Computed density of states near the Fermi level and work function for a set of films with (001) faces

We calculated the density of states near the Fermi level and work function of 8 films with (001) faces with PBEsol as implemented in VASP, and the values are collected in the table. All crystal structures had been relaxed with PBE before these calculations.

| crystal | crystal structure | film | DOS within 0.2 eV of the Fermi level (states/eV per atom) | work function (eV) |
|---|---|---|---|---|
| Zr2TiC3(001) | Immm | 19.5 Å | 0.3 | 3.193 |
| Ni3Au2Sn2(001) | C2/m | 15.1 Å | 0.7 | 4.447 |
| TiSi(001) | Pnma | 12.5 Å | 0.8 | 4.117 |
| ZrTe(001) | Pnma | 14.0 Å | 0.8 | 3.823 |
| NiMo(001) | P4/nmm | 10.9 Å | 1.6 | 4.312 |
| VC(001) | rock salt | 12.5 Å | 0.5 | 4.349 |
| ScAg2(001) | – | 14 Å, Ag at the surface | 0.7 | 4.515 |
| WO2(001) | P4_2/mnm | 5.4 Å | 0.2 | 3.981 |

No clear relation between the work function and the density of states near the Fermi level was found in this table.